For 6 point defects in crystals that contain tellurium, the change in volume per atom, density of states near the Fermi level and distance to the site's neighbours were calculated with LDA using Quantum ESPRESSO. The results are collected in the following table.

| crystal | crystal structure | defect | change in volume (%) | DOS within 0.4 eV of the Fermi level (states/eV per atom) | mean distance to neighbours (Å) |
|---|---|---|---|---|---|
| Mo4Te5Se3 | Pm | 20% P | −6.23 | 0.3 | 2.3921 |
| TiMoTe4 | P-6m2 | 25% Sb, +1.5% biaxial strain in the (0001) plane | −1.87 | 0.8 | 2.7176 |
| PtTe2 | CdI2 type | 16.7% Sb | −0.91 | 0.3 | 2.6638 |
| Pt4Te4Se3S | P3m1 | 25% As | −2.96 | 0.3 | 2.5159 |
| MnTe | NiAs type | Sb-doped, cell of 32 atoms | −2.58 | 1.2 | 2.6472 |
| Nb3Te | Pm-3n | 25% Se | −1.92 | 0.5 | 2.8573 |

There is a general tendency for the change in volume per atom to be larger in crystals with a larger distance to the site's neighbours. One departure from the trend concerns Nb3Te with 25% Se and PtTe2 with 16.7% Sb. With a distance to the site's neighbours of 2.8573 Å, Nb3Te with 25% Se lies above PtTe2 with 16.7% Sb at 2.6638 Å, but its change in volume per atom, −1.92 %, is smaller than that of PtTe2 with 16.7% Sb, −0.91 %. At the two ends of the range in change in volume per atom are Mo4Te5Se3 with 20% P, with −6.23 %, and PtTe2 with 16.7% Sb, with −0.91 %.